### Table of net spin moment per atom and lattice parameter b for crystals of space group Cmm2 that contain boron

Below are 8 crystals of space group Cmm2 that contain boron. For each, the net spin moment per atom and lattice parameter b were calculated with PBEsol, using VASP 6.6.1.

| crystal | net moment per atom (μB) | b (Å) |
|---|---|---|
| MnCdB4H16 | 0.2 | 8.2197 |
| MnFe2PtB2 | 0.9 | 7.4722 |
| MnFe2PdB2 | 0.8 | 7.3502 |
| MnFe2NiB2 | 0.7 | 7.1503 |
| MnFe2CoB2 | 0.8 | 7.1199 |
| MnFe7B4 | 1.0 | 7.0834 |
| Fe7NiB4 | 1.0 | 7.0257 |
| Fe7CoB4 | 1.0 | 7.0214 |

Among these crystals, the lattice parameter b of MnCdB4H16 is largest, namely 8.2197 Å. That of Fe7CoB4 is smallest, namely 7.0214 Å. An inverse trend is visible. Crystals with a larger net spin moment per atom mostly show a smaller lattice parameter b. Compare MnFe2PtB2 and MnFe2NiB2. The net spin moment per atom of MnFe2PtB2 is larger, at 0.9 μB against 0.7 μB. Yet its lattice parameter b is larger: 7.4722 Å against 7.1503 Å. In the series MnFe2NiB2 7.1503 Å, MnFe2PdB2 7.3502 Å, MnFe2PtB2 7.4722 Å, one element is replaced by the next one down its group. With each step, the lattice parameter b increases.